The electron affinity, minimum direct gap and ionisation energy of films with (010) faces that contain selenium

The table lists the electron affinity, minimum direct gap and ionisation energy of 8 films with (010) faces that contain selenium. All values were calculated with r2SCAN in the unnamed code.

```
crystal	crystal structure	film	electron affinity (eV)	minimum direct gap (eV)	ionisation energy (eV)
Ga2HgSe2(010)	–	9 Å, Se at the surface	4.05	1.093	5.1
TlAgSe(010)	Pnma	9.2 Å	3.43	1.541	5.0
Ag2SiSe3(010)	Cmc2_1	10.8 Å	4.10	1.608	5.5
BaSe2(010)	C2/c	4.8 Å	3.82	1.702	5.5
InCdAgSe3(010)	Cm	4.3 Å	3.88	1.779	5.7
SrAgBiSe3(010)	P2_1/m	4.2 Å	3.39	1.944	5.3
ZnGaAgSe3(010)	Cm	6.0 Å	3.95	1.980	5.8
Mg2CdSe3(010)	Cc	19.0 Å	3.81	2.613	6.4
```

For Mg2CdSe3(010), the ionisation energy is 6.4 eV. No other crystal here reaches that. At the other end stands TlAgSe(010), with 5.0 eV. In most pairs of crystals, the one with the larger minimum direct gap also has the higher ionisation energy. Check SrAgBiSe3(010) and Ag2SiSe3(010) for yourself. SrAgBiSe3(010) has the larger minimum direct gap (1.944 eV, against 1.608 eV for Ag2SiSe3(010)), yet its ionisation energy (5.3 eV) is lower than that of Ag2SiSe3(010) (5.5 eV).